# Table of band gap and effective hole mass for crystals that contain tin

I calculated the band gap and effective hole mass of 14 crystals that contain tin with r2SCAN, using VASP 6.6.1, and collect the results in the table below. The structures used here had been relaxed with r2SCAN+rVV10 in advance. Unlike the other columns, the mean atomic mass is not a result of the calculations but is fixed by the formula.

| crystal | structure | band gap (eV) | mean atomic mass (u) | hole mass (mₑ) |
|---|---|---|---|---|
| SnBiSbTe4 | C2/m | 0.6 | 137.1 | 0.16 |
| GeSnSb4Te8 | C2/m | 0.3 | 121.4 | 0.08 |
| Sn2TeSe | Pmn2_1 | 0.6 | 111.0 | 0.19 |
| PbSnS2 | P3m1 | 0.9 | 97.5 | 0.26 |
| Ge3SnTeSe3 | Pm | 0.8 | 87.6 | 0.39 |
| GeSnSe2 | Pmn2_1 | 0.8 | 87.3 | 0.28 |
| Ge5Sn3Se8 | P1 | 1.0 | 84.4 | 0.40 |
| Ge2Sn2Se3S | Pm | 0.7 | 81.5 | 0.57 |
| MgSnSe2 | P4/nmm | 0.5 | 75.2 | 0.86 |
| CdSn5S6 | Pm | 0.7 | 74.9 | 0.34 |
| Ge3Sn5O8 | P4mm | 0.3 | 58.7 | 2.94 |
| GeSnS3 | P2_1/c | 1.7 | 57.5 | 0.70 |
| MgSnS2 | P4/nmm | 0.7 | 51.8 | 1.17 |
| MgSnO2 | P4/nmm | 2.3 | 43.8 | 1.01 |

I observe a general tendency for the effective hole mass to be smaller in crystals whose mean atomic mass is higher, with some exceptions. The trend breaks down for Ge5Sn3Se8 relative to CdSn5S6. Its mean atomic mass is higher, at 84.4 u against 74.9 u, but its effective hole mass is larger, at 0.40 mₑ against 0.34 mₑ. The effective hole mass ranges from 0.08 mₑ for GeSnSb4Te8 to 2.94 mₑ for Ge3Sn5O8.